**Calculated gap between filled and empty levels and maximum shift of a host atom of oxygen vacancies**

We calculated gap between filled and empty levels and maximum shift of a host atom for 6 oxygen vacancies with r2SCAN. The unnamed code was used for all runs. The results are listed below.

\begin{tabular}{lrrrr}
\hline
crystal & crystal structure & defect & gap between filled and empty levels (eV) & max. shift of a host atom (Å) \\
\hline
InGaZnO4 & R3m & O vacancy (next to 1 Ga), +0.8\% biaxial strain in the (0001) plane, cell of 27 atoms & 0.807 & 0.05 \\
ZnRh2O4 & spinel & O vacancy, cell of 55 atoms & 1.137 & 0.22 \\
SnO2 & Pbcn & O vacancy, cell of 47 atoms & 1.587 & 0.23 \\
LaCuO2 & R-3m & O vacancy, −1.5\% biaxial strain in the (0001) plane, cell of 27 atoms & 1.687 & 0.27 \\
Ba2ZrSnO6 & Fm-3m & O vacancy, cell of 39 atoms & 2.867 & 0.36 \\
GaInO3 & Cm & O vacancy (site 2 of 6), cell of 29 atoms & 2.381 & 0.44 \\
\hline
\end{tabular}

In most cases, the crystal with the larger maximum shift of a host atom also has the larger gap between filled and empty levels. An exception: the O vacancy in GaInO3 has a larger maximum shift of a host atom than the O vacancy in Ba2ZrSnO6 (0.44 Å against 0.36 Å), yet its gap between filled and empty levels of 2.381 eV is smaller than the 2.867 eV of the O vacancy in Ba2ZrSnO6.